### Crystals of space group Cm: Poisson's ratio and volume per atom

The table below lists the Poisson's ratio and volume per atom of 9 crystals of space group Cm, all calculated with MACE-MPA-0+D3(BJ) in MACE.

| crystal | Poisson's ratio | volume per atom (Å³) |
|---|---|---|
| Mg4ZnCdO6 | 0.359 | 12.58 |
| Ba2SrTi3O9 | 0.272 | 12.75 |
| W2MoSeS5 | 0.224 | 18.10 |
| Mo3Se2S4 | 0.253 | 18.55 |
| HfPtSnS6 | 0.273 | 20.69 |
| W4Te3Se5 | 0.268 | 22.30 |
| AlInSe2 | 0.240 | 27.60 |
| Ga2In2Te2SeS | 0.271 | 29.00 |
| Bi3SbTe5Se | 0.296 | 32.64 |

In the Poisson's ratio column the two ends are Mg4ZnCdO6 and W2MoSeS5: Mg4ZnCdO6 has the highest Poisson's ratio with 0.359, and W2MoSeS5 the lowest Poisson's ratio with 0.224. The volume per atom does not follow the Poisson's ratio in any clear way across these crystals. For the 6 crystals that contain selenium, the Poisson's ratio averages 0.259, compared with 0.301 for all the others.